Calculated band gaps for crystals that contain caesium

The band gaps of 12 crystals that contain caesium were calculated with rSCAN, using VASP 6.6.1, and are collected in the table. Before these calculations, all structures were relaxed with r2SCAN. The mean atomic mass is not a result of the calculations but follows directly from the chemical formula.

| crystal | structure | band gap (eV) | mean atomic mass (u) |
|---|---|---|---|
| CsBi2 | cubic Laves | 0.000 | 183.62 |
| Cs2PdI6 | Fm-3m | 0.149 | 125.96 |
| CsPt2S3 | R-3m | 1.456 | 103.21 |
| Cs4PdPtC4 | P-3m1 | 1.604 | 88.12 |
| Cs2NaYBr6 | Fm-3m | 4.697 | 85.71 |
| Cs2PdC2 | P-3m1 | 1.843 | 79.25 |
| CsLaPb2O6 | P4/mmm | 0.000 | 78.22 |
| CsLaSn2O6 | P4/mmm | 1.689 | 60.52 |
| CsRbNi2Cl6 | P-6m2 | 2.173 | 54.85 |
| Cs4MnNi3F12 | R-3m | 2.259 | 49.53 |
| CsLaSi2O6 | P4/mmm | 2.067 | 42.40 |
| CsAlF4 | I-4m2 | 7.625 | 39.31 |

Crystals with a larger band gap tend to have a lower mean atomic mass. Cs4PdPtC4 and CsLaPb2O6 run counter to this trend. The band gap is 1.604 eV for Cs4PdPtC4 and 0.000 eV for CsLaPb2O6, whereas the mean atomic mass is 88.12 u and 78.22 u, so that the mean atomic mass of Cs4PdPtC4 is higher despite its larger band gap.